**A survey of formation energies in crystals that contain niobium**

For 18 crystals that contain niobium we collect here the formation energies, obtained from calculations with PBE+D3(BJ) in GPAW. Unlike the other columns, the mean atomic mass is not calculated but read off from the formula.

```
crystal             formation energy (eV/atom)  mean atomic mass (u)
NbW3Te2Se6 (Pm)                          -0.51                 114.5
NbW3Te4S4 (Pm)                           -0.55                 106.9
NbMoTe2Se2 (Pm)                          -0.52                 100.3
NbWSe4 (Pmn2_1)                          -0.61                  98.8
ZrNbW2Se8 (P3m1)                         -0.75                  98.6
NbSnSe4 (P2/m)                           -0.54                  87.9
NbSbAs2Br2 (P-6m2)                       -0.20                  87.4
NbW3Se3S5 (Cm)                           -0.87                  86.8
Nb2Re2Se3S5 (P3m1)                       -0.69                  79.6
Nb2TeSeS2 (R3m)                          -0.92                  76.1
Nb4Se5S3 (Cm)                            -0.98                  71.9
NbSeS (P-3m1)                            -1.02                  68.0
Nb3SeS5 (Cm)                             -1.13                  57.6
Nb3Cl8 (P-3m1)                           -1.43                  51.1
NbVS4 (P-6m2)                            -1.07                  45.3
NbCl5 (Cmcm)                             -0.95                  45.0
KNbCl6 (P2_1)                            -1.60                  43.1
NbO2 (P6_3/mmc)                          -2.26                  41.6
```

In this set, no crystal exceeds NbSbAs2Br2 in formation energy (-0.20 eV/atom), and none falls below NbO2 (-2.26 eV/atom). As a rule, crystals with a higher mean atomic mass also tend to have a higher formation energy, though the tendency is not strict. A counterexample is provided by NbW3Te4S4 and NbSbAs2Br2. With a mean atomic mass of 106.9 u, NbW3Te4S4 lies above NbSbAs2Br2 at 87.4 u, but its formation energy, at -0.55 eV/atom, is lower than the -0.20 eV/atom found for NbSbAs2Br2. If we separate out the 3 crystals that contain chlorine, their mean formation energy comes to -1.33 eV/atom, while the rest average -0.84 eV/atom.